**Crystals that contain zinc: calculated volume per atom and minimum direct gap**

This table summarises the volume per atom and minimum direct gap of 8 crystals that contain zinc. Each value comes from an r2SCANh calculation run in VASP.

| crystal | volume per atom (Å³) | minimum direct gap (eV) |
|---|---|---|
| Mg3ZnTe4 (P-43m) | 32.282 | 2.929 |
| ZnTe (P6_422) | 25.790 | 1.557 |
| Cu2ZnSnS4 (I-4) | 19.803 | 1.253 |
| HfZnCu2S4 (I-4) | 19.755 | 2.596 |
| ZnS (P6_3mc) | 19.552 | 3.423 |
| HfZnO3 (R-3) | 11.423 | 5.893 |
| HfZnN2 (R-3m) | 11.025 | 3.782 |
| TiZnO3 (R-3) | 10.287 | 4.454 |

Crystals with a larger minimum direct gap generally have a smaller volume per atom, although the trend is not without exceptions. Compare Mg3ZnTe4 with Cu2ZnSnS4: the former has the larger minimum direct gap, at 2.929 eV against 1.253 eV, but its volume per atom of 32.282 Å³ is larger than the 19.803 Å³ of Cu2ZnSnS4.